Crystals of space group P-3m1 and their calculated band gaps

Calculated values of the band gaps are reported for 10 crystals of space group P-3m1. Quantum ESPRESSO was used throughout, with PBE as the method. All calculations were performed on geometries previously relaxed with PBEsol. The mean atomic mass was obtained from the formula and not from the calculations.

```
crystal,mean atomic mass (u),band gap (eV)
K2GeF6,29.42,6.1
K9Te3HF2,51.58,2.9
Sc2InN3,41.13,1.0
CaZn2P2,46.56,0.8
CaZn2As2,64.14,0.5
TiNb2N3,45.95,0.0
AuPd3Sn2,125.61,0.0
Ba2TiVS6,56.58,0.0
Hf2NbN3,81.98,0.0
CaZn2Sb2,82.87,0.0
```

On the whole, crystals with a higher mean atomic mass are found to have a smaller band gap. A deviation is observed for CaZn2As2 compared with TiNb2N3. Its mean atomic mass is higher (64.14 u against 45.95 u), but its band gap (0.5 eV) is larger than that of TiNb2N3 (0.0 eV). Down the group, the band gap decreases monotonically: CaZn2P2 0.8 eV, CaZn2As2 0.5 eV, CaZn2Sb2 0.0 eV.